Results for crystals that contain titanium: mean nearest-neighbour distance, Poisson's ratio and elastic constant C33

This section reports calculated values of the mean nearest-neighbour distance, Poisson's ratio and elastic constant C33 for 10 crystals that contain titanium. All calculations were carried out in UPET at the PET-OMat-S level.

```
crystal,mean nearest-neighbour distance (Å),Poisson's ratio,C33 (GPa)
TiMoN2 (P-3m1),2.148,0.25,624
HfTiCrN3 (I4mm),2.060,0.27,459
TiNb2N3 (I4/mmm),2.132,0.33,498
Ti2TaSiC4 (P3m1),1.986,0.33,225
TiNi2W (P4/mmm),2.658,0.34,281
Ti3Pt3Si2Ge (P-62m),2.509,0.34,216
Ti3V3Tl2C2 (P-4m2),2.248,0.34,245
TiTaCu (P4/nmm),2.705,0.35,209
TiMoSi2 (R-3m),2.513,0.38,168
TiNb2CoCu6 (P4mm),2.521,0.40,162
```

The data suggest that mean nearest-neighbour distance and Poisson's ratio are linked, in the sense that a higher Poisson's ratio is mostly found together with a larger mean nearest-neighbour distance. The trend does not hold for all pairs. The mean nearest-neighbour distance of TiMoN2 is larger than that of Ti2TaSiC4 (2.148 Å against 1.986 Å), but its Poisson's ratio is lower (0.25 against 0.33). The comparison between TiNi2W and TiMoSi2 yields an additional exception, since TiNi2W combines the larger mean nearest-neighbour distance (2.658 Å versus 2.513 Å) with a Poisson's ratio that is lower than that of TiMoSi2 (0.34 versus 0.38). The crystals TiMoN2 and TiNb2N3 have nearly the same mean nearest-neighbour distance (2.148 Å and 2.132 Å) but clearly different values of Poisson's ratio (0.25 and 0.33). Among the entries, TiTaCu has the largest mean nearest-neighbour distance, at 2.705 Å, and Ti2TaSiC4 has the smallest mean nearest-neighbour distance, at 1.986 Å. Whether all of these crystals can actually be made is not addressed by calculations of this kind. Several exist only on paper.